The following table summarizes calculated degree of spin polarisation near the Fermi level, maximum atomic spin moment and density of states near the Fermi level for 11 crystals that contain platinum. The calculations employed LDA as implemented in Quantum ESPRESSO. Prior to these calculations, all structures had been relaxed using PBEsol. Unlike the other columns, the mean atomic mass is determined by the formula alone and not by the calculations.

| crystal | mean atomic mass (u) | degree of spin polarisation (%) | max. spin moment of an atom (μB) | DOS within 0.2 eV of the Fermi level (states/eV per atom) |
|---|---|---|---|---|
| Co5Ni4Pt (P3m1) | 72.45 | 68.2 | 1.8 | 1.0 |
| Fe6NiPt (P4/mmm) | 73.61 | 55.8 | 2.7 | 1.0 |
| Fe5Co2NiPt2 (P4/mmm) | 84.59 | 55.5 | 2.7 | 0.9 |
| FeNi5Pt2 (P4/mmm) | 92.43 | 54.3 | 2.9 | 1.3 |
| Fe3Pd3Pt2 (P-4m2) | 109.62 | 47.4 | 3.0 | 1.0 |
| FePt (WC type) | 125.46 | 46.1 | 2.8 | 0.8 |
| MnNi6Pt (P4/mmm) | 75.27 | 31.8 | 2.9 | 1.6 |
| MnCr2Ni2Pt3 (Cmmm) | 107.69 | 31.5 | 1.9 | 1.6 |
| Fe2NiPt (P4/mmm) | 91.37 | 24.1 | 2.7 | 0.7 |
| Fe5Co2PdPt2 (P4/mmm) | 89.37 | 9.9 | 2.7 | 1.6 |
| MnNi2Pt3Ru2 (Cmmm) | 119.96 | 0.2 | 2.4 | 1.5 |

No consistent trend connects the mean atomic mass with the maximum atomic spin moment in the present data. Among the crystals considered, Fe3Pd3Pt2 has the largest maximum atomic spin moment (3.0 μB), while Co5Ni4Pt has the smallest (1.8 μB).